**A table of point defects in crystals that contain molybdenum and their maximum shift of a host atom, outward shift of the neighbours and gap between filled and empty levels**

We calculated the maximum shift of a host atom, outward shift of the neighbours and gap between filled and empty levels for 9 point defects in crystals that contain molybdenum with r2SCAN in the unnamed plane-wave code, and the results are listed below.

```
crystal     crystal structure                                      defect  max. shift of a host atom (Å)  mean outward shift of neighbours (Å)  gap between filled and empty levels (eV)
MoPbO4                 I4_1/a                Pb vacancy, cell of 23 atoms                          0.672                                 0.233                                     0.793
MoBiF6                    R-3         Bi-on-Mo antisite, cell of 32 atoms                          0.552                                 0.140                                     2.346
CoMoTeO6                    –         Co vacancy, sheet, cell of 35 atoms                          0.290                                 0.138                                     0.059
Ba2CaMoO6                I4/m                Ba vacancy, cell of 29 atoms                          0.321                                 0.100                                     0.390
MoO3                     Pnna  O vacancy (next to 2 Mo), cell of 31 atoms                          0.230                                 0.065                                     0.114
Li2CuWMoO8                 P1  Li vacancy (site 2 of 2), cell of 25 atoms                          0.346                                 0.064                                     0.344
Sr2ZnMoO6                I4/m                Sr vacancy, cell of 29 atoms                          0.324                                 0.060                                     0.000
Ba2MnMoO6               Fm-3m                Ba vacancy, cell of 29 atoms                          0.282                                 0.054                                     0.000
KMo3Se3                P6_3/m                 K vacancy, cell of 27 atoms                          0.023                                 0.005                                     0.000
```

There is a tendency here: a larger gap between filled and empty levels usually goes along with a larger outward shift of the neighbours. Here is one case that does not fit: the gap between filled and empty levels is 0.344 eV for the Li vacancy in Li2CuWMoO8 and 0.059 eV for the Co vacancy in CoMoTeO6, while the outward shift of the neighbours is 0.064 Å for the Li vacancy in Li2CuWMoO8 and 0.138 Å for the Co vacancy in CoMoTeO6, so the Li vacancy in Li2CuWMoO8 has the smaller outward shift of the neighbours of the two.